Table of formation energy and maximum atomic spin moment for crystals of space group P3m1

We calculated the formation energy and maximum atomic spin moment of 9 crystals of space group P3m1. The method was PBE, and the program was Quantum ESPRESSO. The results are in the table. Unlike the other columns, the mean atomic mass was not computed. It was derived from the formula.

```json
[
  {"crystal": "CoNi2Pt3Si3", "mean atomic mass (u)": 94.0, "formation energy (eV/atom)": -0.2555, "max. spin moment of an atom (μB)": 1.931},
  {"crystal": "TaCrP2", "mean atomic mass (u)": 73.7, "formation energy (eV/atom)": 0.0216, "max. spin moment of an atom (μB)": 1.591},
  {"crystal": "CoNiRu2", "mean atomic mass (u)": 79.9, "formation energy (eV/atom)": 0.1110, "max. spin moment of an atom (μB)": 1.647},
  {"crystal": "BaSrReSnO6", "mean atomic mass (u)": 62.6, "formation energy (eV/atom)": -1.9479, "max. spin moment of an atom (μB)": 0.342},
  {"crystal": "FeNi2Rh", "mean atomic mass (u)": 69.0, "formation energy (eV/atom)": 0.0431, "max. spin moment of an atom (μB)": 2.757},
  {"crystal": "LaFeO3", "mean atomic mass (u)": 48.6, "formation energy (eV/atom)": -2.0858, "max. spin moment of an atom (μB)": 3.520},
  {"crystal": "HfTiCrN3", "mean atomic mass (u)": 53.4, "formation energy (eV/atom)": -1.2842, "max. spin moment of an atom (μB)": 1.980},
  {"crystal": "ZrTiCrN3", "mean atomic mass (u)": 38.9, "formation energy (eV/atom)": -1.2732, "max. spin moment of an atom (μB)": 2.069},
  {"crystal": "Co7Ir3", "mean atomic mass (u)": 98.9, "formation energy (eV/atom)": 0.0514, "max. spin moment of an atom (μB)": 1.812}
]
```

Of all the crystals, CoNiRu2 reached the highest formation energy: 0.1110 eV/atom. LaFeO3 had the lowest formation energy: -2.0858 eV/atom. Mean atomic mass and formation energy tended to rise together. A higher mean atomic mass usually came with a higher formation energy. Compare CoNi2Pt3Si3 with FeNi2Rh. The mean atomic mass of CoNi2Pt3Si3 was 94.0 u, that of FeNi2Rh was 69.0 u. The formation energy came to -0.2555 eV/atom and 0.0431 eV/atom. So the formation energy of CoNi2Pt3Si3 was lower, against the tendency. The 3 crystals that contain cobalt had a mean formation energy of -0.0310 eV/atom. The others averaged -1.0877 eV/atom.